Calculated elastic constant C11, bulk modulus, Young's modulus and mean nearest-neighbour distance of elemental crystals

The table lists elastic constant C11, bulk modulus, Young's modulus and mean nearest-neighbour distance for 6 elemental crystals, calculated with vdW-DF in SIESTA.

\begin{tabular}{lrrrr}
\hline
crystal & C11 (GPa) & bulk modulus (GPa) & Young's modulus (GPa) & mean nearest-neighbour distance (Å) \\
\hline
Co (fcc) & 237.6 & 180 & 209 & 2.525 \\
Pt (fcc) & 233.0 & 206 & 102 & 2.854 \\
Pd (fcc) & 147.6 & 130 & 79 & 2.843 \\
Cu (fcc) & 139.0 & 126 & 90 & 2.606 \\
Ti (fcc) & 126.2 & 105 & 92 & 2.933 \\
Na (bcc) & 11.8 & 9 & 11 & 3.644 \\
\hline
\end{tabular}

The data show a tendency for elastic constant C11 to increase with Young's modulus: entries with a higher Young's modulus mostly have a higher elastic constant C11. Ti and Pd do not follow this tendency. Ti has the higher Young's modulus (92 GPa against 79 GPa), but its elastic constant C11 is lower (126.2 GPa against 147.6 GPa). The Young's modulus ranges from 11 GPa for Na to 209 GPa for Co.